Point defects in crystals that contain tungsten: calculated outward shift of the neighbours, maximum shift of a host atom and defect formation energy

The outward shift of the neighbours, maximum shift of a host atom and defect formation energy of 8 point defects in crystals that contain tungsten are listed in the table below. All values were calculated at the PBEsol level with Quantum ESPRESSO.

\begin{tabular}{lrrrrr}
\hline
crystal & crystal structure & defect & mean outward shift of neighbours (Å) & max. shift of a host atom (Å) & defect formation energy (eV) \\
\hline
NbAlWC & P6\_3mc & W vacancy, cell of 31 atoms & -0.054 & 0.075 & 1.733 \\
CuW & P4/mmm & W vacancy, −3\% biaxial strain in the (001) plane, cell of 31 atoms & -0.041 & 0.119 & 1.108 \\
TiWAs2 & Imm2 & W vacancy, +1\% biaxial strain in the (010) plane, cell of 35 atoms & -0.035 & 0.101 & 1.463 \\
TiTaWN3 & P3m1 & N vacancy (next to 3 Ta and 3 W), cell of 23 atoms & -0.007 & 0.030 & 3.959 \\
Nb3WC4 & Pm-3m & Nb-on-W antisite, cell of 32 atoms & 0.020 & 0.020 & -1.732 \\
K2WCl6 & Fm-3m & K vacancy, cell of 35 atoms & 0.025 & 0.034 & 2.621 \\
WS2 & – & S-on-W antisite, sheet, cell of 36 atoms & 0.046 & 0.093 & 7.364 \\
WMoO6 & P4mm & O vacancy (next to 1 W), cell of 31 atoms & 0.436 & 0.436 & 3.278 \\
\hline
\end{tabular}

The largest maximum shift of a host atom in the table is found for the O vacancy in WMoO6 (0.436 Å), and the smallest for the Nb-on-W antisite in Nb3WC4 (0.020 Å). Within this set, the defect formation energy and the maximum shift of a host atom appear to be unrelated. The energies reported for the defects, which are all neutral, correspond to the exchange of atoms with the pure elements.